# Calculated formation energy, density and volume per atom for crystals that contain strontium

Calculated here with SevenNet-0 in SevenNet: formation energy, density and volume per atom of 14 crystals that contain strontium, one row per crystal. The mean atomic mass follows from the formula alone and is not an output of the runs.

| crystal | formation energy (eV/atom) | mean atomic mass (u) | density (g/cm³) | volume per atom (Å³) |
|---|---|---|---|---|
| SrCaCu2Bi4 (P4mm) | -0.37 | 136 | 8.2 | 27.6 |
| SrZn2P2 (P-3m1) | -0.71 | 56 | 4.4 | 20.9 |
| SrFePt (Imma) | -0.22 | 113 | 9.6 | 19.4 |
| BaSrZr2S6 (P-6m2) | -1.70 | 60 | 3.9 | 25.5 |
| BaSr2Sn3O9 (P4/mmm) | -2.22 | 54 | 6.4 | 14.2 |
| SrCaTiSnO6 (P4mm) | -2.66 | 39 | 5.0 | 13.0 |
| Sr2HfSnO6 (P4/mmm) | -2.82 | 57 | 6.7 | 14.1 |
| SrCaTeS (R3m) | -1.89 | 72 | 3.9 | 30.4 |
| BaSrPb2HF7 (Amm2) | -2.74 | 64 | 5.9 | 18.1 |
| Sr3LaTa3O12 (R3m) | -3.11 | 60 | 7.3 | 13.5 |
| SrCaTaGaO6 (I-4) | -2.78 | 47 | 6.4 | 12.3 |
| Sr2BrN (R-3m) | -1.36 | 67 | 4.5 | 25.1 |
| Sr3As4 (Fdd2) | -0.95 | 80 | 4.5 | 29.5 |
| BaSrNF (R3m) | -1.81 | 64 | 5.0 | 21.6 |

SrCaTeS has the largest volume per atom of the set, 30.4 Å³, while the smallest volume per atom is that of SrCaTaGaO6, 12.3 Å³. As a rule, though with exceptions, the volume per atom is larger in crystals whose mean atomic mass is higher. Not every pair follows the tendency. The mean atomic mass of SrFePt is higher than that of BaSrZr2S6 (113 u versus 60 u), while its volume per atom of 19.4 Å³ is smaller than the 25.5 Å³ of BaSrZr2S6. Averaged over the 5 crystals that contain oxygen, the volume per atom is 13.4 Å³. The remaining crystals average 24.2 Å³.